# Density, effective electron mass and effective hole mass across crystals of space group Imm2 that contain sulfur

Using VASP 6.6.1 at the PBEsol level, we have calculated the density, effective electron mass and effective hole mass of 7 crystals of space group Imm2 that contain sulfur, and the table below sets them side by side.

```
crystal,density (g/cm³),electron mass (mₑ),hole mass (mₑ)
MnZnCdS3,4.217,0.329,0.33
Zn4CdSe4S,5.255,0.095,0.26
MgCd2S3,3.983,0.176,0.44
MgHg2S3,5.911,0.085,0.21
Zn7Se6S,5.212,0.102,0.24
MgCd4Se4S,5.048,0.091,0.24
MgZn2S3,3.423,0.196,0.45
```

We can see a general tendency here: where the effective hole mass is larger, the density is mostly lower. Looking closely, Zn4CdSe4S and MgCd4Se4S do not fit the pattern. The effective hole mass is 0.26 mₑ for Zn4CdSe4S and 0.24 mₑ for MgCd4Se4S, while the density is 5.255 g/cm³ for Zn4CdSe4S and 5.048 g/cm³ for MgCd4Se4S, so the density of Zn4CdSe4S is higher. The effective hole mass is largest for MgZn2S3, where it reaches 0.45 mₑ, and smallest for MgHg2S3, where it comes to 0.21 mₑ.